### Overview of the calculated density of states near the Fermi level and mean nearest-neighbour distance of single layers

Calculations with WC in GPAW were carried out for 7 single layers. The resulting density of states near the Fermi level and mean nearest-neighbour distance are summarized in the table.

| crystal | DOS within 0.2 eV of the Fermi level (states/eV per atom) | mean nearest-neighbour distance (Å) |
|---|---|---|
| TaWSe4 | 0.560 | 2.5453 |
| VWSe4 | 0.563 | 2.4914 |
| TiMoTeSe3 | 0.588 | 2.5574 |
| ReSeS | 0.591 | 2.4335 |
| NbWSe4 | 0.591 | 2.5407 |
| SnTeSe | 0.657 | 2.8527 |
| ReTeS | 0.779 | 2.4954 |

A clear correlation between density of states near the Fermi level and mean nearest-neighbour distance is not found in the present data. The largest mean nearest-neighbour distance in the table is found for SnTeSe (2.8527 Å), and the smallest mean nearest-neighbour distance for ReSeS (2.4335 Å).